Computed mean nearest-neighbour distance, density of states near the Fermi level and density across crystals of space group C222 that contain germanium

The mean nearest-neighbour distance, density of states near the Fermi level and density of 7 crystals of space group C222 that contain germanium were computed in CP2K at the PBEsol level and are listed here. The mean atomic mass comes from the chemical formula, not from the calculations.

```
crystal,mean atomic mass (u),mean nearest-neighbour distance (Å),DOS within 0.2 eV of the Fermi level (states/eV per atom),density (g/cm³)
Ti2SiGe,49.1,2.512,0.4,5.0
SiGeSn2,84.5,2.821,0.4,6.1
Ti2VGe6,64.7,2.640,0.4,6.9
Ti2NbGe6,69.4,2.676,0.4,7.2
Ti2TaGe6,79.2,2.671,0.3,8.2
SiGePb2,128.8,2.922,0.5,8.4
Pd2SiGe,78.4,2.511,0.4,8.5
```

The mean nearest-neighbour distance ranges from 2.511 Å for Pd2SiGe to 2.922 Å for SiGePb2. Where the mean nearest-neighbour distance is larger, the mean atomic mass is usually higher too.

The tendency fails for Ti2VGe6 and Pd2SiGe. Although Ti2VGe6 has the larger mean nearest-neighbour distance, 2.640 Å against 2.511 Å, its mean atomic mass of 64.7 u is lower than the 78.4 u of Pd2SiGe. Down the group, the mean nearest-neighbour distance goes up and down: Ti2VGe6 2.640 Å, Ti2NbGe6 2.676 Å, Ti2TaGe6 2.671 Å.